# Elastic constant C11, effective electron mass and electronic permittivity of crystals of space group I4/mmm

We calculated the elastic constant C11, effective electron mass and electronic permittivity of 15 crystals of space group I4/mmm with PBEsol, using VASP. The results are collected in the table. We did not compute the mean atomic mass. It was obtained from the chemical formula.

| crystal | C11 (GPa) | electron mass (mₑ) | electronic relative permittivity | mean atomic mass (u) |
|---|---|---|---|---|
| Ag3IBr2 | 63.6 | 0.176 | 7.04 | 101.7 |
| Zn3Br4F2 | 57.7 | 0.252 | 3.63 | 61.5 |
| Ag3Cl2F | 63.6 | 0.310 | 5.27 | 68.9 |
| Li2SiN2 | 63.4 | 0.337 | 4.51 | 14.0 |
| Cs2RbI3 | 16.4 | 0.338 | 2.87 | 122.0 |
| Mg4ZnO5 | 328.3 | 0.344 | 3.56 | 24.3 |
| K2ZnH4 | 51.7 | 0.357 | 4.73 | 21.1 |
| Cs2SnBr4Cl2 | 20.6 | 0.404 | 3.38 | 86.1 |
| K2SrNb2O7 | 281.8 | 0.417 | 4.59 | 38.6 |
| K2Na3Cl5 | 35.8 | 0.419 | 2.48 | 32.4 |
| K2MgH4 | 52.3 | 0.449 | 3.28 | 15.2 |
| Li3Cl2F | 74.1 | 0.550 | 2.73 | 18.5 |
| SrCa2F6 | 129.8 | 0.561 | 2.31 | 31.3 |
| Na2MgF4 | 123.0 | 0.564 | 1.89 | 20.9 |
| Mg3H2Cl4 | 54.0 | 0.646 | 2.78 | 24.1 |

The highest electronic permittivity in the table was found for Ag3IBr2, at 7.04. The lowest electronic permittivity was that of Na2MgF4, at 1.89. There was a general trend in the table for the electronic permittivity to be lower when the effective electron mass was larger. The trend did not hold for K2SrNb2O7 and Cs2RbI3: K2SrNb2O7 had the larger effective electron mass (0.417 mₑ, against 0.338 mₑ for Cs2RbI3), but its electronic permittivity, 4.59, was higher than that of Cs2RbI3, 2.87. The mean electronic permittivity was 4.68 among the 3 crystals that contain bromine and 3.42 among the rest. With almost equal effective electron masses (0.417 mₑ and 0.419 mₑ), K2SrNb2O7 and K2Na3Cl5 still came out with clearly different electronic permittivities, 4.59 and 2.48.